### Results for crystals that contain sodium, net spin moment per atom and band gap

Calculated here with PBE in CP2K: net spin moment per atom and band gap of 10 crystals that contain sodium, one row per crystal. For the structures, a prior PBEsol relaxation was used.

\begin{tabular}{lrrr}
\hline
crystal & structure & net moment per atom (μB) & band gap (eV) \\
\hline
NaMnPO4 & Pnma & 0.71 & 2.3 \\
NaCrO2 & C2/m & 0.00 & 1.8 \\
Na3MnAsCO7 & P2\_1/m & 0.38 & 1.3 \\
NaMn3CrO8 & P-1 & 0.00 & 0.2 \\
Na2NiO2 & I4/mmm & 0.40 & 0.2 \\
NaMo2O4 & I4\_1/amd & 0.00 & 0.0 \\
NaLiFe2Bi2 & P4mm & 0.85 & 0.0 \\
KNa2VF6 & Fm-3m & 0.20 & 0.0 \\
NaVSe2 & R-3m & 0.50 & 0.0 \\
NaTiBrN & R3m & 0.24 & 0.0 \\
\hline
\end{tabular}

No clear relation between band gap and net spin moment per atom shows up in this table.

Band gaps calculated with PBE are usually smaller than measured ones. Whether every crystal listed here can actually be made is not settled by calculations like these, and some are known only on paper.